Computed volume per atom and formation energy for crystals of three elements

Calculations with HSE06, carried out in the unnamed plane-wave code, provide the volume per atom and formation energy of the 10 crystals of three elements listed in the table below.

```
crystal	structure	volume per atom (Å³)	formation energy (eV/atom)
Ta2WMo	Heusler	16.600	-0.1515
V6SnSb	Pm-3	14.646	-0.2636
VIr2W	Imma	14.201	-0.4304
Al2AgAu	Pm	17.114	-0.2235
ZrMoSi	Fmmm	16.148	-0.5369
TaNb2Mo3	P4/mmm	16.459	-0.1589
SrNiO3	P6_3mc	12.057	-1.7306
MgZn2P2	P-3m1	17.478	-0.4696
Nb5Co4W	P4/mmm	14.428	0.3064
Zr2AlSi2	Immm	17.062	-0.8261
```

The largest volume per atom in the table belongs to MgZn2P2, at 17.478 Å³, while the smallest is that of SrNiO3, at 12.057 Å³. The formation energy does not appear to follow the volume per atom in any consistent way across this set of crystals.